VASP was used to compute the defect formation energy, density of states near the Fermi level, maximum shift of a host atom and outward shift of the neighbours of 12 point defects in crystals that contain silicon with r2SCAN. The table collects the results.

```
crystal   crystal structure                                                defect  defect formation energy (eV)  DOS within 0.4 eV of the Fermi level (states/eV per atom)  max. shift of a host atom (Å)  mean outward shift of neighbours (Å)
Si4Ge3C                 R3m            Si vacancy (site 2 of 4), cell of 31 atoms                           1.4                                                        0.2                          0.499                                  0.26
Li2Si                  R-3m           Li vacancy (11-fold site), cell of 23 atoms                           0.8                                                        0.2                          0.344                                 −0.07
Si2Ge3C                P3m1      C-on-Si antisite (site 1 of 2), cell of 24 atoms                           1.2                                                        0.1                          0.281                                 −0.26
LaNi2Si                R-3m                          La vacancy, cell of 31 atoms                           3.5                                                        0.6                          0.217                                 −0.01
TiSi                   Pnma                   Ti-on-Si antisite, cell of 32 atoms                           1.3                                                        0.5                          0.207                                  0.05
W3Si5Ge                Fmm2   W vacancy (next to 3 Ge and 7 Si), cell of 26 atoms                           2.8                                                        0.2                          0.181                                 −0.02
ZrTiWSi6                 P2                          Zr vacancy, cell of 35 atoms                           3.9                                                        0.3                          0.166                                 −0.11
HfTaSi2              P4/mmm  Si vacancy (next to 4 Hf and 2 Ta), cell of 31 atoms                           1.8                                                        0.4                          0.145                                  0.05
YbSi                   Cmcm                          Yb vacancy, cell of 31 atoms                           1.2                                                        0.3                          0.102                                 −0.02
ZrCuSi2              P4/nmm                          Zr vacancy, cell of 31 atoms                           5.1                                                        0.4                          0.087                                 −0.04
Si4GeSn3               P3m1     Ge-on-Si antisite (site 3 of 4), cell of 32 atoms                          −0.1                                                        0.0                          0.041                                  0.04
Mo3Si                 Pm-3n                          Si vacancy, cell of 31 atoms                           3.6                                                        0.5                          0.028                                 −0.03
```

The density of states near the Fermi level and the outward shift of the neighbours vary here without a clear connection. At the top for outward shift of the neighbours stands the Si vacancy in Si4Ge3C, with 0.26 Å. At the bottom stands the C-on-Si antisite in Si2Ge3C, with −0.26 Å. These are neutral defects. The energies count atoms as coming from, or going to, the pure elements.